# Crystals of the Cu3Au type that contain nickel: maximum zone-centre phonon frequency without LO shift, minimum optical phonon frequency, lattice parameter a and density

Below are 12 crystals of the Cu3Au type that contain nickel. We calculated their maximum zone-centre phonon frequency without LO shift, minimum optical phonon frequency, lattice parameter a and density with EAM, using LAMMPS.

| crystal | max. phonon at Γ, no LO shift (cm⁻¹) | min. optical phonon at Γ (cm⁻¹) | a (Å) | density (g/cm³) |
|---|---|---|---|---|
| NiAg3 | 193.1 | 115.32 | 3.988 | 10.01 |
| NiAu3 | 155.7 | 82.92 | 3.966 | 17.30 |
| Ta3Ni | 204.3 | 115.80 | 3.929 | 16.47 |
| NiPd3 | 227.6 | 135.43 | 3.826 | 11.20 |
| NiPt3 | 200.2 | 105.85 | 3.814 | 19.27 |
| ZrNi3 | 306.8 | 130.37 | 3.715 | 8.66 |
| Ni3Au | 249.4 | 132.62 | 3.672 | 12.51 |
| Ni3Pd | 280.1 | 160.16 | 3.636 | 9.76 |
| NiCu3 | 288.9 | 178.75 | 3.594 | 8.92 |
| Ni3Pt | 286.5 | 153.71 | 3.578 | 13.46 |
| Ni3Cu | 310.4 | 202.51 | 3.544 | 8.94 |
| CoNi3 | 318.7 | 210.94 | 3.526 | 8.90 |

Of all crystals in the table, NiAg3 has the largest lattice parameter a (3.988 Å). CoNi3 has the smallest lattice parameter a (3.526 Å). Compare the lattice parameter a and maximum zone-centre phonon frequency without LO shift columns. Mostly, where the lattice parameter a is larger, the maximum zone-centre phonon frequency without LO shift is lower.

Compare ZrNi3 (lattice parameter a 3.715 Å, maximum zone-centre phonon frequency without LO shift 306.8 cm⁻¹) with Ni3Pd (lattice parameter a 3.636 Å, maximum zone-centre phonon frequency without LO shift 280.1 cm⁻¹). ZrNi3 has the larger lattice parameter a, yet the higher maximum zone-centre phonon frequency without LO shift. Going down a group gives this series: NiCu3 3.594 Å, NiAg3 3.988 Å, NiAu3 3.966 Å. The lattice parameter a shows no steady rise or fall.